### Crystals that contain nitrogen and their calculated longitudinal speed of sound and minimum optical phonon frequency

Gathered in the table are 10 crystals that contain nitrogen, together with their longitudinal speed of sound and minimum optical phonon frequency as calculated with UPET using PET-OMAD-S.

\begin{tabular}{lrr}
\hline
crystal & longitudinal speed of sound (km/s) & min. optical phonon at Γ (cm⁻¹) \\
\hline
Y3Al3In2N8 (Cm) & 6.81 & 87 \\
YScN2 (Pmmn) & 8.20 & 147 \\
Si2SnN4 (P2\_1/m) & 7.81 & 93 \\
ZrVCN (R3m) & 8.27 & 176 \\
ZrTiN2 (P-6m2) & 7.99 & 200 \\
TaNb2V2N5 (R3m) & 7.05 & 91 \\
Hf4Mo2CN5 (P-3m1) & 5.97 & 53 \\
ScVNO (R3m) & 8.38 & 244 \\
GaAl3N4 (P-4m2) & 9.20 & 177 \\
Hf3NbN4 (C2/m) & 6.02 & 74 \\
\hline
\end{tabular}

On the whole, the longitudinal speed of sound and the minimum optical phonon frequency rise together: where the longitudinal speed of sound is higher, the minimum optical phonon frequency is usually higher too. One pair that goes against it is ZrVCN and ZrTiN2. Although ZrVCN has the higher longitudinal speed of sound, 8.27 km/s compared with 7.99 km/s, its minimum optical phonon frequency of 176 cm⁻¹ is lower than the 200 cm⁻¹ of ZrTiN2. The highest longitudinal speed of sound in the set belongs to GaAl3N4 (9.20 km/s), and the lowest to Hf4Mo2CN5 (5.97 km/s).